Using VASP at the HSE06 level, we computed the minimum direct gaps of 11 crystals of three elements. The table collects these results. Each crystal structure was first relaxed with PBEsol, and the calculations started from these geometries. The mean atomic mass is included for comparison. It is taken from the formula and does not depend on the calculations.

```
crystal          structure  minimum direct gap (eV)  mean atomic mass (u)
AlGa5Sb6              P3m1                      0.9                    92
NaGaTe2             I4/mcm                      1.0                    87
WMoO6                 P4mm                      1.1                    47
Mg2SnSe3              Immm                      1.4                    67
CaLiSb              P4/nmm                      1.5                    56
Ba2PtH6               Cmce                      2.6                    53
ScAlN2              Pmc2_1                      3.4                    25
CsCdCl3   cubic perovskite                      3.9                    70
TaAlO4               P-4m2                      4.6                    45
LiTaO3                 R3c                      5.4                    47
Li5TaO5               C2/m                      5.4                    27
```

Split the table into the 3 crystals that contain tantalum and the rest. The mean minimum direct gap is 5.1 eV in the first group and 2.0 eV in the second. Compare the minimum direct gap with the mean atomic mass: where the first is larger, the second is usually lower. A counterexample is found in CsCdCl3 and WMoO6: 3.9 eV against 1.1 eV in minimum direct gap, so CsCdCl3 has the larger minimum direct gap, but 70 u against 47 u in mean atomic mass, so its mean atomic mass is higher.